Computed band gap, effective electron mass, effective hole mass and mean nearest-neighbour distance for a set of crystals of space group R3 that contain phosphorus

Listed below are 13 crystals of space group R3 that contain phosphorus and their band gap, effective electron mass, effective hole mass and mean nearest-neighbour distance, each computed in VASP with PBEsol.

```
crystal      band gap (eV)  electron mass (mₑ)  hole mass (mₑ)  mean nearest-neighbour distance (Å)
GaIn6P7              0.698                0.05            0.13                               2.4773
Ga7As3P4             1.211                0.07            0.16                               2.3746
Al8AsP7              0.897                0.18            0.30                               2.3422
InSnPS6              0.691                0.18            0.63                               2.3157
Ag6SbPSe6            0.642                0.34            0.62                               2.5012
Au6AsPS6             1.375                0.35            0.92                               2.2718
Ag6SbPS6             0.850                0.40            0.52                               2.3566
Ag6BiPS6             0.977                0.41            0.71                               2.3800
Ag6AsPS6             0.946                0.45            0.51                               2.3099
K6NbPSe8             1.847                0.48            1.20                               2.6660
Li16TaNbP8O          1.776                0.61            1.15                               2.3346
Li2TaPO6             3.667                1.34            2.26                               1.7906
SiBPN4               4.099                1.56            1.14                               1.4977
```

In general, the effective hole mass is larger where the effective electron mass is larger. Compare Ag6AsPS6 and InSnPS6: the effective electron mass is larger for Ag6AsPS6 (0.45 mₑ against 0.18 mₑ), whereas the effective hole mass of Ag6AsPS6 is smaller (0.51 mₑ against 0.63 mₑ). This does not follow the tendency. A further exception is found for SiBPN4 and K6NbPSe8: SiBPN4 has the larger effective electron mass (1.56 mₑ against 0.48 mₑ), yet its effective hole mass is smaller than that of K6NbPSe8 (1.14 mₑ against 1.20 mₑ).

Band gaps calculated with PBEsol are usually smaller than measured ones. Whether each of these crystals can be synthesised is not established by such calculations. Some are known only as hypothetical structures.